### Crystals of space group P6/mmm that contain oxygen: density and lattice parameter a

9 crystals of space group P6/mmm that contain oxygen. Columns: density and lattice parameter a. Values calculated with SevenNet-l3i5, run in SevenNet. The mean atomic mass needs no calculation and is given from the formula.

```
crystal    density (g/cm³)  a (Å)  mean atomic mass (u)
Gd2O3                 6.12   6.04                  72.5
CsW3O9                7.18   7.54                  63.7
Cs2Zn3N2O             3.59   6.20                  63.2
WO3                   6.13   7.51                  58.0
KAs4IO6               3.88   5.37                  46.8
ReSeO6                5.29   7.23                  45.1
KAs4BrO6              3.73   5.35                  42.9
KAs4ClO6              3.48   5.34                  39.2
MoO3                  3.85   7.48                  36.0
```

In most rows a higher density goes with a larger lattice parameter a. Gd2O3 vs MoO3: the density of Gd2O3 is higher (6.12 g/cm³ vs 3.85 g/cm³), its lattice parameter a smaller (6.04 Å vs 7.48 Å). Contrary to the trend. Lattice parameter a along the group: KAs4ClO6 5.34 Å, KAs4BrO6 5.35 Å, KAs4IO6 5.37 Å. Rising at every step.